# Crystals that contain niobium: density and volume per atom

The table below lists the density and volume per atom of 9 crystals that contain niobium, calculated with PBEsol in the unnamed plane-wave code. Unlike the other columns, the mean atomic mass followed directly from the formula. Some of these crystals exist only on paper, and calculations of this kind do not tell whether they can be made.

| crystal | structure | mean atomic mass (u) | density (g/cm³) | volume per atom (Å³) |
|---|---|---|---|---|
| Zr2HfNbW4Si8 | Pm | 88.37 | 9.61 | 15.27 |
| K2TaNbO6 | Pm | 44.80 | 5.84 | 12.74 |
| Zr3Hf2NbN6 | P3m1 | 67.30 | 9.79 | 11.42 |
| NbO2 | I4/mmm | 41.63 | 5.19 | 13.33 |
| NbBiO4 | Cmc2_1 | 60.98 | 7.38 | 13.72 |
| NbPd2 | I4/mmm | 101.92 | 10.87 | 15.57 |
| Ta3Nb4VC6N2 | Cm | 66.59 | 10.15 | 10.89 |
| NbMo | CsCl type | 94.43 | 9.62 | 16.30 |
| Nb2Si3C5 | Imm2 | 33.01 | 4.65 | 11.78 |

The density ranged from 4.65 g/cm³ for Nb2Si3C5 to 10.87 g/cm³ for NbPd2. There was a general trend in the table for the mean atomic mass to be higher when the density was higher. Comparing Ta3Nb4VC6N2 with Zr2HfNbW4Si8 gave an exception. Ta3Nb4VC6N2 had a higher density, 10.15 g/cm³ against 9.61 g/cm³, and still a mean atomic mass that was lower, 66.59 u against 88.37 u. Zr2HfNbW4Si8 was less dense than Ta3Nb4VC6N2 even though its atoms were heavier. They took up more room, 15.27 Å³ per atom against 10.89 Å³, and that accounted for the difference. We split the table into the 3 crystals that contain oxygen and the rest. Their mean densities were 6.14 g/cm³ and 9.12 g/cm³.